**Band gap and mean nearest-neighbour distance in a set of crystals of space group P1**

Listed here are 14 crystals of space group P1 together with their band gap and mean nearest-neighbour distance. The values come from PBE calculations run in VASP 6.6.1.

| crystal | band gap (eV) | mean nearest-neighbour distance (Å) |
|---|---|---|
| TlAgTeS | 0.00 | 2.63 |
| Al5Ga3Sb7As | 0.18 | 2.63 |
| Te7Se2 | 0.31 | 2.74 |
| Hf4As2BrClO4 | 1.15 | 2.26 |
| Ca4Zr4S11O | 1.36 | 2.52 |
| ScAlGa4In2O12 | 1.76 | 1.94 |
| Zr2N2O | 1.95 | 2.09 |
| Al3Ga2InN6 | 2.23 | 1.93 |
| MgZn3Si2Ge2N8 | 2.72 | 1.86 |
| Li2Ga2SiGe3O12 | 3.07 | 1.77 |
| Mg4Si3GeN8 | 3.59 | 1.84 |
| Li2Al2SiGe3O12 | 3.61 | 1.76 |
| Na7LiB4O10 | 3.67 | 1.71 |
| ZrHfSi2O8 | 4.80 | 1.71 |

At 4.80 eV, the band gap of ZrHfSi2O8 is the largest in the set. At the other end is TlAgTeS, with 0.00 eV. In most cases, a crystal whose mean nearest-neighbour distance is larger has a smaller band gap. For Te7Se2 and TlAgTeS, the relation is reversed. The mean nearest-neighbour distance of Te7Se2 is larger (2.74 Å against 2.63 Å), but its band gap is larger (0.31 eV against 0.00 eV). Of the crystals listed, 5 contain silicon. Their mean band gap is 3.56 eV, compared with 1.40 eV for the others. Band gaps calculated with PBE are usually smaller than measured ones.